The table below lists the minimum optical phonon frequency and electron–phonon coupling constant of 8 crystals that contain silver, all calculated with PBEsol in the unnamed plane-wave code.

```
crystal             min. optical phonon at Γ (cm⁻¹)  electron–phonon coupling λ
AlAg (P-3m1)                                     57                        0.35
AgPtW2 (Pmm2)                                    65                        0.34
YAg2B2C (I4/mmm)                                 66                        0.42
Al7Ag (Cmmm)                                     80                        0.44
AgPtMo2 (Pmm2)                                   89                        0.36
AgPt3 (Cu3Au type)                              124                        0.34
AgW3 (Cu3Au type)                               135                        0.45
AgPd3 (I4/mmm)                                  138                        0.33
```

Of the crystals listed, AgW3 has the largest electron–phonon coupling constant, 0.45, and AgPd3 the smallest, 0.33. Knowing the minimum optical phonon frequency of a crystal in this table tells us little about its electron–phonon coupling constant. Averaged over the 3 crystals that contain platinum, the electron–phonon coupling constant is 0.35. For the remaining crystals the mean is 0.40. AgPtW2 and YAg2B2C have nearly the same minimum optical phonon frequency (65 cm⁻¹ and 66 cm⁻¹), but clearly different values of electron–phonon coupling constant, 0.34 and 0.42.